The table holds the mean nearest-neighbour distance, effective hole mass and band gap of 8 crystals of space group Imm2 that contain nitrogen. All values are my own calculations with PBE, run in CP2K 2026.2.

| crystal | mean nearest-neighbour distance (Å) | hole mass (mₑ) | band gap (eV) |
|---|---|---|---|
| ScGaInN3 | 2.187 | 0.47 | 0.96 |
| AlGa2P2N | 2.186 | 0.19 | 0.36 |
| YGa3InN5 | 2.173 | 0.54 | 0.53 |
| YScAlN3 | 2.170 | 0.38 | 0.57 |
| YAl3InN5 | 2.101 | 0.43 | 1.38 |
| ScAlGaN3 | 2.090 | 0.49 | 1.64 |
| AlGa3InN5 | 1.983 | 0.37 | 1.12 |
| Al4GaIn2N7 | 1.949 | 0.55 | 1.28 |

Of all entries, ScAlGaN3 comes out with the largest band gap (1.64 eV), while AlGa2P2N has the smallest (0.36 eV). Crystals with a larger band gap mostly have a smaller mean nearest-neighbour distance, though not without exceptions. An exception I find is ScGaInN3, whose band gap (0.96 eV) is larger than that of YGa3InN5 (0.53 eV) while its mean nearest-neighbour distance (2.187 Å) is larger than that of YGa3InN5 (2.173 Å). YAl3InN5 and AlGa3InN5 likewise break the pattern. Of the two, YAl3InN5 has the larger band gap, 1.38 eV against 1.12 eV for AlGa3InN5. Even so, the mean nearest-neighbour distance I obtained for YAl3InN5, 2.101 Å, is larger than the 1.983 Å of AlGa3InN5.

I expect these PBE band gaps to be smaller than measured ones, as is usual for this method.